The Young's modulus and elastic constant C13 of 18 crystals that contain lanthanum were calculated with PBEsol by means of VASP. The values are reported in the table below.

```
crystal,structure,Young's modulus (GPa),C13 (GPa)
LaSc2N3,P-3m1,271,99.8
NaLaTe2,R-3m,41,19.2
LaSc2BiO6,R3,165,72.0
LaYSi,I4/mmm,56,36.0
LaCeO3,P3m1,114,90.4
LaAg3B2,P6/mmm,147,106.3
LaAl4,I4/mmm,79,56.7
La2TiPbO6,R-3,111,43.5
LaAl3Pd2,P6/mmm,149,83.0
La2MoO6,P-31m,114,116.8
La2O3,P-4m2,103,56.6
LaScIn2O6,P-6m2,68,76.6
LaScAl2O6,P-3m1,185,154.4
LaAgPb2,P4/nmm,68,42.8
LaNbGe2O8,I-4m2,169,119.4
LaNbSi2O8,I-4m2,181,123.7
LaLuSc2O6,R3,188,93.4
CsLaS2,R-3m,56,25.1
```

The elastic constant C13 ranges from 19.2 GPa for NaLaTe2 to 154.4 GPa for LaScAl2O6. As a rule, though not without exceptions, the crystals with the higher elastic constants C13 are also those with the higher Young's moduli. Comparison of La2MoO6 with LaSc2BiO6 shows a departure from this pattern. The elastic constant C13 of La2MoO6 is higher (116.8 GPa compared with 72.0 GPa), whereas its Young's modulus is lower (114 GPa compared with 165 GPa). The mean elastic constant C13 is 94.7 GPa among the 10 crystals that contain oxygen and 58.6 GPa among the remaining ones.